Calculations with PBE in VASP 6.6.1 give the band gaps of 8 crystals of space group C2 that contain oxygen, collected in the table. The crystal structures were relaxed beforehand with r2SCAN. The mean atomic mass is not a calculated result but follows from the chemical formula.

```
crystal      band gap (eV)  mean atomic mass (u)
LuYSi2O7              4.84                 39.28
LuScTi2O7             3.69                 38.88
Si3GeO8               4.91                 23.74
La3Y3Nb2O14           2.94                 49.69
Ta2AsPO10             3.71                 44.84
LuScSi2O7             4.67                 35.28
LuInSi2O7             3.63                 41.63
BaSr2Sn3O6            0.22                 63.72
```

The band gap spans from 0.22 eV for BaSr2Sn3O6 to 4.91 eV for Si3GeO8. A higher mean atomic mass mostly goes with a smaller band gap. The trend does not hold for LuYSi2O7 and LuScTi2O7. Although the mean atomic mass of LuYSi2O7 is higher (39.28 u versus 38.88 u), its band gap, 4.84 eV, is larger than that of LuScTi2O7, 3.69 eV.